Calculated density of states near the Fermi level and maximum atomic spin moment for 13 crystals of three elements. Method: TPSS. Code: VASP. Note on geometry. Relaxed earlier with PBE, a different method.

| crystal | structure | DOS within 0.2 eV of the Fermi level (states/eV per atom) | max. spin moment of an atom (μB) |
|---|---|---|---|
| SmRuSi | P4/nmm | 2.2 | 5.4 |
| CrBrCl | P4/nmm | 1.4 | 3.8 |
| FeCoNi2 | F-43m | 1.1 | 2.7 |
| ZnFe6Sn | P2/m | 0.7 | 2.6 |
| Cr3In2Fe3 | P-6m2 | 0.7 | 2.1 |
| CoNiPd2 | Cm | 1.2 | 2.0 |
| CoCuAg2 | R3m | 0.6 | 1.8 |
| In3Co2Ni | P-3m1 | 0.4 | 0.9 |
| TiAlSb2 | P-4m2 | 0.8 | 0.9 |
| TiAlAs2 | P-4m2 | 0.7 | 0.8 |
| Co5Si3Ge2 | P4/mmm | 0.5 | 0.8 |
| NbCo6Mo | P4/mmm | 0.7 | 0.5 |
| Sr3Ni2O5 | Immm | 0.3 | 0.4 |

Trend: larger maximum atomic spin moment, higher density of states near the Fermi level. It holds for most rows, not all. In3Co2Ni and NbCo6Mo go against this. Maximum atomic spin moment: 0.9 μB for In3Co2Ni, 0.5 μB for NbCo6Mo. Density of states near the Fermi level: 0.4 states/eV per atom for In3Co2Ni, 0.7 states/eV per atom for NbCo6Mo. So In3Co2Ni has the larger maximum atomic spin moment but the lower density of states near the Fermi level.

Same for ZnFe6Sn and TiAlSb2. ZnFe6Sn has the larger maximum atomic spin moment, 2.6 μB against 0.9 μB. Its density of states near the Fermi level of 0.7 states/eV per atom is still lower than the 0.8 states/eV per atom of TiAlSb2. Maximum atomic spin moment runs from 0.4 μB for Sr3Ni2O5 up to 5.4 μB for SmRuSi.